### Results for crystals of four elements: formation energies

Using VASP at the PBE level, I obtained the formation energies of 16 crystals of four elements, as listed below. I did not calculate the mean atomic mass. It is fixed by the chemical formula alone.

<table>
<tr><th>crystal</th><th>structure</th><th>mean atomic mass (u)</th><th>formation energy (eV/atom)</th></tr>
<tr><td>BaSr2Ta3O9</td><td>P4/mmm</td><td>66.6</td><td>-2.87</td></tr>
<tr><td>Ba2VInO6</td><td>P4/mmm</td><td>53.6</td><td>-2.32</td></tr>
<tr><td>NaTa3Zn2O10</td><td>P4/mmm</td><td>53.5</td><td>-2.10</td></tr>
<tr><td>CaCdSeS</td><td>Pmm2</td><td>65.9</td><td>-1.20</td></tr>
<tr><td>KHf2BiSe6</td><td>P4/mmm</td><td>107.9</td><td>-0.81</td></tr>
<tr><td>Ba2AgAuBi2</td><td>P-6m2</td><td>166.2</td><td>-0.75</td></tr>
<tr><td>Mg2Cd2Te3Se</td><td>Pmm2</td><td>91.9</td><td>-0.72</td></tr>
<tr><td>Li2NbPS6</td><td>R3</td><td>33.0</td><td>-0.65</td></tr>
<tr><td>HoSc3V4Si4</td><td>Pm</td><td>51.3</td><td>-0.55</td></tr>
<tr><td>TiCrCo2B2</td><td>P-62m</td><td>39.9</td><td>-0.53</td></tr>
<tr><td>Zn3Pb5SeS7</td><td>P3m1</td><td>96.0</td><td>-0.48</td></tr>
<tr><td>Ga5AsP2N2</td><td>Cm</td><td>51.3</td><td>-0.25</td></tr>
<tr><td>HoMnCuSn2</td><td>P4/nmm</td><td>104.2</td><td>-0.23</td></tr>
<tr><td>CuPdSiGe3</td><td>R3m</td><td>69.3</td><td>-0.02</td></tr>
<tr><td>Cu2Au4Pd3Sn3</td><td>P3m1</td><td>132.5</td><td>0.03</td></tr>
<tr><td>ZnFeNiSn</td><td>P4mm</td><td>74.7</td><td>0.08</td></tr>
</table>

I find the highest formation energy for ZnFeNiSn (0.08 eV/atom) and the lowest for BaSr2Ta3O9 (-2.87 eV/atom). Knowing the mean atomic mass of a crystal in this table tells me little about its formation energy. For BaSr2Ta3O9 the mean atomic mass is 66.6 u, for CaCdSeS it is 65.9 u, nearly the same value. The formation energy, in contrast, is -2.87 eV/atom for BaSr2Ta3O9 and -1.20 eV/atom for CaCdSeS.